# Point defects in crystals that contain oxygen: outward shift of the neighbours, gap between filled and empty levels and defect formation energy

Here, 10 point defects in crystals that contain oxygen are listed with their outward shift of the neighbours, gap between filled and empty levels and defect formation energy. Each value was computed with LDA in SIESTA.

| crystal | crystal structure | defect | mean outward shift of neighbours (Å) | gap between filled and empty levels (eV) | defect formation energy (eV) |
|---|---|---|---|---|---|
| WMoO4 | P-6m2 | O vacancy (next to 3 W), cell of 23 atoms | -0.01 | 0.2 | 5.39 |
| TiO2 | P6_222 | O vacancy, cell of 26 atoms | -0.20 | 0.7 | 6.50 |
| MgZn2O3 | Cmc2_1 | O vacancy (site 3 of 3), cell of 23 atoms | -0.20 | 2.0 | 4.72 |
| ScTaO4 | Pc | Ta vacancy, cell of 23 atoms | -0.04 | 0.4 | 15.00 |
| SiO2 | P4_2/mnm | O vacancy, cell of 23 atoms | -0.06 | 3.7 | 7.15 |
| SrBi2O6 | P-31m | O vacancy, cell of 26 atoms | 0.04 | 0.6 | 1.89 |
| K2SnO3 | Pnma | K vacancy, cell of 23 atoms | 0.14 | 0.0 | 4.64 |
| Ba3Zr2O7 | I4/mmm | O vacancy (site 1 of 3), cell of 23 atoms | 0.00 | 0.0 | 7.26 |
| BiClO | P4/nmm | O vacancy, cell of 23 atoms | -0.04 | 1.5 | 4.24 |
| ZrO2 | Ccce | Zr vacancy, +2% biaxial strain in the (110) plane, cell of 23 atoms | 0.34 | 0.1 | 17.16 |

When the gap between filled and empty levels is larger, the outward shift of the neighbours is usually smaller. The trend does not hold for the O vacancy in SrBi2O6 and the O vacancy in WMoO4. The O vacancy in SrBi2O6 has a gap between filled and empty levels of 0.6 eV, while the O vacancy in WMoO4 has 0.2 eV. However, the O vacancy in SrBi2O6 has an outward shift of the neighbours of 0.04 Å, which is larger than the -0.01 Å of the O vacancy in WMoO4. All defects here carry no charge. The energies refer to atoms exchanged with the pure elements.